This table collects 18 crystals of four elements together with their Poisson's ratio and Young's modulus. The values come from calculations with PBEsol, run in SIESTA 5.4.2.

| crystal | structure | Poisson's ratio | Young's modulus (GPa) |
|---|---|---|---|
| Sc2AlGaO6 | P-6m2 | 0.298 | 239 |
| Ti2NiPtGe2 | P-4m2 | 0.305 | 193 |
| ZnCdGeO4 | Pmma | 0.329 | 161 |
| MgIn4CdO8 | F-43m | 0.347 | 130 |
| Zn2NiCuS8 | P-1 | 0.298 | 122 |
| Sr2LaTaO6 | R-3 | 0.344 | 121 |
| Li2Zn2SbP | P-4m2 | 0.231 | 103 |
| Sr6BiSbN2 | Fm-3m | 0.173 | 98 |
| MgSnPbS3 | P3m1 | 0.276 | 88 |
| HfTiSn2S8 | C2/m | 0.239 | 66 |
| LiYTeSe | P3m1 | 0.245 | 61 |
| NbCu3Te3Se | R3m | 0.237 | 55 |
| SiGePb6O2 | P4/mmm | 0.354 | 52 |
| ZnCdSeO | I2_12_12_1 | 0.397 | 51 |
| KNaGeF6 | F-43m | 0.277 | 49 |
| ZnCd3Te3Se | R3m | 0.358 | 40 |
| Cs2YAgI6 | Fm-3m | 0.327 | 25 |
| RbKWCl6 | F-43m | 0.287 | 22 |

The Young's modulus does not follow the Poisson's ratio in any clear way for these crystals.

Keep in mind that calculations like these don't tell us whether all of these crystals can actually be made. Some of them exist only on paper.